Given: the distance to the site's neighbours and change in volume per atom of 6 platinum-doped crystals that contain silver, as calculated with MACE-MPA-0 in MACE.

```
crystal,crystal structure,defect,mean distance to neighbours (Å),change in volume (%)
Lu2AgIrBi2,R3m,"Pt-doped, cell of 24 atoms",2.8841,-1.33
KAgMo2C2,P-6m2,"Pt-doped, cell of 24 atoms",3.0149,-1.01
Ag,fcc,"Pt-doped, cell of 27 atoms",2.9189,-0.75
Ag3Au,Cu3Au type,"Pt-doped, cell of 32 atoms",2.9137,-0.58
AgPd2Sn,P4/mmm,"Pt-doped, cell of 32 atoms",2.8754,-0.01
Al6CoCu2Ag,P3m1,"Pt-doped, cell of 30 atoms",2.6921,0.94
```

As a tendency, the distance to the site's neighbours is smaller where the change in volume per atom is larger. The tendency does not hold for Pt-doped Ag against Pt-doped Lu2AgIrBi2. With a change in volume per atom of −0.75 % against −1.33 %, Pt-doped Ag still has a distance to the site's neighbours of 2.9189 Å, which is larger than the 2.8841 Å of Pt-doped Lu2AgIrBi2.